Table of elastic constant C12, effective electron mass, elastic constant C13 and elastic constant C33 for crystals that contain scandium

This page lists the elastic constant C12, effective electron mass, elastic constant C13 and elastic constant C33 of 7 crystals that contain scandium. I calculated all values with PBEsol in the unnamed code.

```
crystal,C12 (GPa),electron mass (mₑ),C13 (GPa),C33 (GPa)
LaSc2S4Br (P4/mmm),59.9,0.72,36.5,74.99
LiScO2 (P4_12_12),66.8,0.61,57.4,122.51
ScInN2 (P4/mmm),82.8,0.11,127.5,309.67
YSc2GaN4 (I4/mmm),88.9,0.28,135.4,385.25
ScAlSb2O6 (R3m),96.5,0.50,38.8,153.20
Sc2InN3 (P-3m1),112.0,0.51,101.7,384.87
LuScO3 (R-3c),191.9,0.62,77.4,156.15
```

On the whole, elastic constant C13 falls as effective electron mass rises in this table, with some exceptions. One exception is LuScO3: its effective electron mass is larger than that of ScAlSb2O6 (0.62 mₑ against 0.50 mₑ), yet its elastic constant C13 is higher (77.4 GPa against 38.8 GPa).